We used UPET 0.3.1 with PET-OMAD-S to calculate the formation energy and maximum zone-centre phonon frequency without LO shift of 8 crystals that contain sulfur. The table shows what came out. Unlike the other columns, the mean atomic mass is taken from the formula and not from the calculations.

| crystal | formation energy (eV/atom) | mean atomic mass (u) | max. phonon at Γ, no LO shift (cm⁻¹) |
|---|---|---|---|
| CdHg2Se2S (Cmc2_1) | -0.33 | 117.3 | 269 |
| HgBiS2 (P3m1) | -0.02 | 118.4 | 277 |
| GaCuTeS (I2_12_12_1) | -0.37 | 73.2 | 295 |
| ScSnSbS4 (I-4m2) | -0.84 | 59.1 | 308 |
| ZnHgS2 (P3m1) | -0.47 | 82.5 | 324 |
| ScCdSbS4 (I-4) | -0.71 | 58.2 | 343 |
| Be4CdS5 (R3m) | -0.93 | 30.9 | 640 |
| Sc2ZrS2N2 (P-6m2) | -1.50 | 39.0 | 696 |

In general, the formation energy goes down as the maximum zone-centre phonon frequency without LO shift goes up, although not in every case. This does not hold for HgBiS2 and CdHg2Se2S, though: the maximum zone-centre phonon frequency without LO shift of HgBiS2 is higher (277 cm⁻¹ compared with 269 cm⁻¹), yet its formation energy is higher than that of CdHg2Se2S (-0.02 eV/atom compared with -0.33 eV/atom). The highest maximum zone-centre phonon frequency without LO shift we found belongs to Sc2ZrS2N2, at 696 cm⁻¹. The lowest belongs to CdHg2Se2S, at 269 cm⁻¹.